Crystals that contain zirconium and their calculated formation energy, maximum zone-centre phonon frequency without LO shift, elastic constant C11 and elastic constant C13

Let's start with the table. It holds the formation energy, maximum zone-centre phonon frequency without LO shift, elastic constant C11 and elastic constant C13 of 6 crystals that contain zirconium, all computed with LDA in GPAW.

| crystal | structure | formation energy (eV/atom) | max. phonon at Γ, no LO shift (cm⁻¹) | C11 (GPa) | C13 (GPa) |
|---|---|---|---|---|---|
| ZrGeO4 | I-4m2 | −2.8149 | 731 | 343 | 148 |
| ZrTaCN | P4/mmm | −1.3757 | 631 | 593 | 120 |
| ZrPI | P3m1 | −1.0199 | 325 | 101 | 9 |
| LiZrSiP | P4/nmm | −0.9594 | 520 | 252 | 61 |
| ZrHfGe2 | P4/mmm | −0.7549 | 259 | 201 | 38 |
| CaZrAl2Pb2 | I4mm | −0.2792 | 292 | 117 | 36 |

As a rough pattern, crystals with a higher elastic constant C13 also tend to have a higher elastic constant C11, though not every pair follows it. One pair that breaks the pattern is ZrGeO4 and ZrTaCN. The elastic constant C13 of ZrGeO4 is 148 GPa and that of ZrTaCN is 120 GPa, yet the elastic constant C11 of ZrGeO4, 343 GPa, is lower than the 593 GPa of ZrTaCN. The elastic constant C13 spans from 9 GPa for ZrPI up to 148 GPa for ZrGeO4.